### Crystals of space group Cmmm: density and minimum optical phonon frequency

The table lists density and minimum optical phonon frequency for 11 crystals of space group Cmmm. All values were calculated with SevenNet-l3i5 in SevenNet 0.13.0.

```
crystal,density (g/cm³),min. optical phonon at Γ (cm⁻¹)
YNbO4,4.93,-208.3
ZrTiO4,4.68,-203.4
AgIr,15.24,-31.0
AlCuF4,3.68,28.5
LiInO2,4.60,56.3
LiGaO2,3.88,74.3
SiTeO4,5.55,94.5
LiAlO2,2.54,103.2
NbRu3O8,6.48,114.8
WMo,14.44,125.7
VW,13.10,157.4
```

Density does not follow minimum optical phonon frequency in any clear way here. In LiAlO2 103.2 cm⁻¹, LiGaO2 74.3 cm⁻¹, LiInO2 56.3 cm⁻¹, only one element changes, going down a group, and the minimum optical phonon frequency decreases every time. The minimum optical phonon frequency is highest for VW and lowest for YNbO4, at 157.4 cm⁻¹ and -208.3 cm⁻¹ respectively. Phonon frequencies are listed below, with imaginary frequencies shown as negative values. A structure with any of these is not stable in the form given.